# Computed elastic constant C11 and mean nearest-neighbour distance of crystals of three elements

This table holds 10 crystals of three elements. Its columns give the elastic constant C11 and mean nearest-neighbour distance. All values came from PET-MAD-S 1.6 calculations in UPET 0.3.1.

```
crystal  structure  C11 (GPa)  mean nearest-neighbour distance (Å)
MgPb2S3      P-3m1       92.7                                2.846
VMoSe5        I4mm       77.2                                2.334
GaIn4P5        R3m      116.1                                2.493
TiNbB         P3m1      283.5                                2.228
GePb3C4        R3m      140.2                                2.109
Cs4SnS4      P-43m       29.0                                2.907
LiVS3          R3c       82.4                                2.215
TlAuTe2      I-4m2       25.6                                2.908
NbWC        P4/nmm      412.2                                2.111
InBP2        P-4m2      175.9                                2.178
```

Mean nearest-neighbour distance and elastic constant C11 tended to move in opposite directions. A larger mean nearest-neighbour distance usually came with a lower elastic constant C11. An exception appeared with MgPb2S3. Its mean nearest-neighbour distance of 2.846 Å exceeded the 2.334 Å of VMoSe5. Its elastic constant C11 of 92.7 GPa was nonetheless higher than that of VMoSe5, which was 77.2 GPa.

Compare GePb3C4 with NbWC. Their mean nearest-neighbour distance values were close, 2.109 Å and 2.111 Å. Their elastic constant C11 values, 140.2 GPa and 412.2 GPa, were clearly apart. The 3 crystals that contain sulfur had a mean elastic constant C11 of 68.0 GPa. The others averaged 175.8 GPa. Of all the crystals, NbWC reached the highest elastic constant C11: 412.2 GPa. TlAuTe2 had the lowest elastic constant C11: 25.6 GPa.